## Calculated substitution energy, change in volume per atom and distance to the site's neighbours of point defects in crystals that contain zinc

For 14 point defects in crystals that contain zinc, the substitution energy, change in volume per atom and distance to the site's neighbours were determined by calculation. The method was PET-OMat-S and the code was UPET 0.3.1.

| crystal | crystal structure | defect | substitution energy (eV) | change in volume (%) | mean distance to neighbours (Å) |
|---|---|---|---|---|---|
| MgZnO2 | P3m1 | Ag-doped, cell of 36 atoms | 6.1 | 1.82 | 2.2636 |
| Zn3Cd2S5 | R3m | B-doped, cell of 30 atoms | 2.9 | -2.81 | 2.0088 |
| Zn3HgS4 | Pm | P-doped, +2% biaxial strain in the (010) plane, cell of 32 atoms | 1.8 | 0.31 | 2.3191 |
| ZnGaPS | R3m | As-doped, cell of 28 atoms | 1.7 | 1.10 | 2.3994 |
| ZnSiO3 | R32 | Cd-doped, cell of 40 atoms | 1.5 | 2.10 | 2.1342 |
| Mg3Zn2O5 | Immm | In-doped, cell of 50 atoms | 1.4 | 1.91 | 2.2009 |
| Mg4ZnO5 | Immm | Cd-doped, cell of 50 atoms | 1.3 | 1.66 | 2.2663 |
| MgTaZnRe | F-43m | Cr-doped, cell of 32 atoms | 1.0 | -0.11 | 2.7711 |
| InGaZnO4 | R3m | Nb-doped, cell of 28 atoms | 0.6 | 5.00 | 1.9811 |
| ZnAl2 | P-3m1 | Si-doped, cell of 24 atoms | 0.3 | -0.66 | 2.8339 |
| Zn2SeS | P3m1 | Al-doped, cell of 36 atoms | 0.1 | 0.04 | 2.3852 |
| Ca2ZnGe3H2 | Pm | Sr-doped, cell of 32 atoms | -0.1 | 1.35 | 2.5414 |
| Mg2ZnO3 | P2/m | Al-doped, cell of 48 atoms | -1.9 | 0.20 | 1.9785 |
| ZnO | zinc blende | Al-doped, cell of 32 atoms | -2.8 | -0.09 | 1.8150 |

For the crystals listed, knowledge of the change in volume per atom gives little indication of the distance to the site's neighbours. The distance to the site's neighbours is largest for Si-doped ZnAl2, at 2.8339 Å, and smallest for Al-doped ZnO, at 1.8150 Å. The defects considered are neutral, with formation energies referenced to exchange of atoms with the elemental phases.